Calculated values for crystals of three elements: effective hole mass, effective electron mass and band gap

Collected below are the effective hole mass, effective electron mass and band gap of 8 crystals of three elements, obtained from PBEsol+D3(BJ) calculations carried out with GPAW 26.7.0. For the structures themselves, a prior relaxation with r2SCAN was used. The column for mean atomic mass stands apart from the others, being derived from the formula rather than calculated.

| crystal | structure | hole mass (mₑ) | electron mass (mₑ) | band gap (eV) | mean atomic mass (u) |
|---|---|---|---|---|---|
| Zn5HgTe6 | Pm | 0.145 | 0.057 | 0.657 | 107.8 |
| Zn2CdTe3 | Cmc2_1 | 0.194 | 0.072 | 0.933 | 104.3 |
| Al3SbAs2 | I-4m2 | 0.207 | 0.327 | 1.096 | 58.8 |
| Zn5HgS6 | Pm | 0.365 | 0.139 | 1.232 | 60.0 |
| AlGa5N6 | R3 | 0.466 | 0.196 | 2.328 | 38.3 |
| Si6GeC5 | P31m | 0.538 | 0.340 | 1.414 | 25.1 |
| ZnGe2O3 | C2/m | 1.225 | 1.043 | 1.880 | 43.1 |
| ZnSiCl6 | P3 | 3.425 | 1.175 | 1.837 | 38.3 |

- At the upper end of the band gap values stands AlGa5N6 with 2.328 eV. The lower end is held by Zn5HgTe6, with 0.657 eV.
- A larger effective hole mass generally goes along with a larger band gap in this table.
- Counter to this trend, the effective hole mass of ZnSiCl6 (3.425 mₑ) is larger than that of AlGa5N6 (0.466 mₑ), and yet the band gap of ZnSiCl6 (1.837 eV) is smaller than that of AlGa5N6 (2.328 eV).